For this table we took 8 crystals that contain germanium and ran PET-OMat-S calculations in UPET 0.3.1 to get their density, formation energy and volume per atom. The mean atomic mass was simply worked out from each formula and was not part of the calculated results.

| crystal | structure | density (g/cm³) | formation energy (eV/atom) | volume per atom (Å³) | mean atomic mass (u) |
|---|---|---|---|---|---|
| Ru3MoGe4 | R3 | 9.58 | -0.193 | 14.941 | 86 |
| VAuGeC | R3m | 8.07 | 0.867 | 17.106 | 83 |
| PtGe2Te3 | Immm | 8.06 | -0.094 | 24.843 | 121 |
| TiGe | P2_13 | 6.07 | -0.488 | 16.485 | 60 |
| Sc2Ge2Te4Se | Cm | 5.32 | -0.737 | 28.602 | 92 |
| Ge2Sb2Te3S2 | Cm | 5.08 | -0.084 | 30.380 | 93 |
| Ti6Si2Ge | P-62m | 4.80 | -0.639 | 16.006 | 46 |
| Si3Ge2C5 | P3m1 | 4.31 | 0.009 | 11.149 | 29 |

- We saw mean atomic mass follow volume per atom in the main, so that a larger volume per atom usually went with a higher mean atomic mass.
- TiGe and Ru3MoGe4 were among the cases that broke the trend. With 16.485 Å³, TiGe had a volume per atom that was larger than the 14.941 Å³ of Ru3MoGe4, and still its mean atomic mass of 60 u was lower than the 86 u of Ru3MoGe4.
- The largest volume per atom in the table belonged to Ge2Sb2Te3S2 (30.380 Å³), and the smallest volume per atom belonged to Si3Ge2C5 (11.149 Å³).